We calculate the lattice parameter c, density and mean nearest-neighbour distance of 6 crystals of space group C2/m that contain tellurium with PET-OMAD-S+D3(BJ), using UPET, and collect the results in the table below. We take the mean atomic mass directly from the formula, not from the calculations.

| crystal | c (Å) | density (g/cm³) | mean nearest-neighbour distance (Å) | mean atomic mass (u) |
|---|---|---|---|---|
| BiSbTe3 | 7.38 | 7.750 | 3.0110 | 142.7 |
| BiSbTe2Se | 7.21 | 7.639 | 2.9606 | 133.0 |
| Sb4Te3Se3 | 7.06 | 6.751 | 2.8605 | 110.7 |
| BiSbTeSe2 | 7.13 | 7.508 | 2.8555 | 123.3 |
| Bi4Te3S3 | 7.01 | 7.652 | 2.8320 | 131.5 |
| TeO3 | 4.97 | 5.138 | 2.0048 | 43.9 |

The lattice parameter c spans from 4.97 Å for TeO3 to 7.38 Å for BiSbTe3. Crystals with a larger mean nearest-neighbour distance mostly have a larger lattice parameter c as well. A case that does not fit is the comparison of Sb4Te3Se3 (mean nearest-neighbour distance 2.8605 Å, lattice parameter c 7.06 Å) with BiSbTeSe2 (mean nearest-neighbour distance 2.8555 Å, lattice parameter c 7.13 Å), where the larger mean nearest-neighbour distance is accompanied by a smaller lattice parameter c.